# Films that contain gallium: mean nearest-neighbour distance, surface energy, ionisation energy and band gap

For 12 films that contain gallium we calculated the mean nearest-neighbour distance, surface energy, ionisation energy and band gap with LDA, using the unnamed code, and collected the results in the table below.

```json
[
  {"crystal": "Ga3AsP2(11-20)", "crystal structure": "P3m1", "film": "5.8 Å", "mean nearest-neighbour distance (Å)": 2.335, "surface energy (J/m²)": 0.965, "ionisation energy (eV)": 5.4, "band gap (eV)": 0.179},
  {"crystal": "Ga2BiAs(11-20)", "crystal structure": "R3m", "film": "10.5 Å", "mean nearest-neighbour distance (Å)": 2.494, "surface energy (J/m²)": 0.509, "ionisation energy (eV)": 4.6, "band gap (eV)": 0.265},
  {"crystal": "AlGaBiAs(11-20)", "crystal structure": "R3m", "film": "12.6 Å", "mean nearest-neighbour distance (Å)": 2.507, "surface energy (J/m²)": 0.493, "ionisation energy (eV)": 4.6, "band gap (eV)": 0.285},
  {"crystal": "GaIn3Te4(100)", "crystal structure": "I-42m", "film": "8.2 Å", "mean nearest-neighbour distance (Å)": 2.814, "surface energy (J/m²)": 0.273, "ionisation energy (eV)": 5.1, "band gap (eV)": 0.362},
  {"crystal": "Al2Ga2As3P(11-20)", "crystal structure": "R3m", "film": "9.8 Å", "mean nearest-neighbour distance (Å)": 2.379, "surface energy (J/m²)": 0.889, "ionisation energy (eV)": 5.4, "band gap (eV)": 0.704},
  {"crystal": "GaCuO2(10-10)", "crystal structure": "P6_3/mmc", "film": "5.1 Å", "mean nearest-neighbour distance (Å)": 1.831, "surface energy (J/m²)": 0.918, "ionisation energy (eV)": 5.3, "band gap (eV)": 0.871},
  {"crystal": "Ga2AsP(11-20)", "crystal structure": "R3m", "film": "7.8 Å", "mean nearest-neighbour distance (Å)": 2.337, "surface energy (J/m²)": 0.868, "ionisation energy (eV)": 5.3, "band gap (eV)": 0.954},
  {"crystal": "Ga5AsP2N2(11-20)", "crystal structure": "R3m", "film": "7.2 Å", "mean nearest-neighbour distance (Å)": 2.067, "surface energy (J/m²)": 0.543, "ionisation energy (eV)": 5.4, "band gap (eV)": 0.991},
  {"crystal": "Ga2O3(001)", "crystal structure": "C2/m", "film": "22.3 Å", "mean nearest-neighbour distance (Å)": 1.836, "surface energy (J/m²)": 1.465, "ionisation energy (eV)": 7.1, "band gap (eV)": 1.265},
  {"crystal": "GaInSbAs(11-20)", "crystal structure": "R3m", "film": "4.3 Å", "mean nearest-neighbour distance (Å)": 2.495, "surface energy (J/m²)": 0.428, "ionisation energy (eV)": 5.2, "band gap (eV)": 1.290},
  {"crystal": "InGaZnO4(11-20)", "crystal structure": "R3m", "film": "6.6 Å", "mean nearest-neighbour distance (Å)": 1.912, "surface energy (J/m²)": 1.286, "ionisation energy (eV)": 6.6, "band gap (eV)": 1.667},
  {"crystal": "Al2GaP3(11-20)", "crystal structure": "P3m1", "film": "3.8 Å", "mean nearest-neighbour distance (Å)": 2.270, "surface energy (J/m²)": 0.867, "ionisation energy (eV)": 6.0, "band gap (eV)": 2.006}
]
```

The surface energy and the mean nearest-neighbour distance mostly move in opposite directions: a higher surface energy usually comes with a smaller mean nearest-neighbour distance. Al2Ga2As3P(11-20) and Ga5AsP2N2(11-20) go against this tendency. Al2Ga2As3P(11-20) has the higher surface energy of the two (0.889 J/m² against 0.543 J/m²), yet its mean nearest-neighbour distance (2.379 Å) is larger than that of Ga5AsP2N2(11-20) (2.067 Å). The highest surface energy here is that of Ga2O3(001), 1.465 J/m², and the lowest is that of GaIn3Te4(100), 0.273 J/m².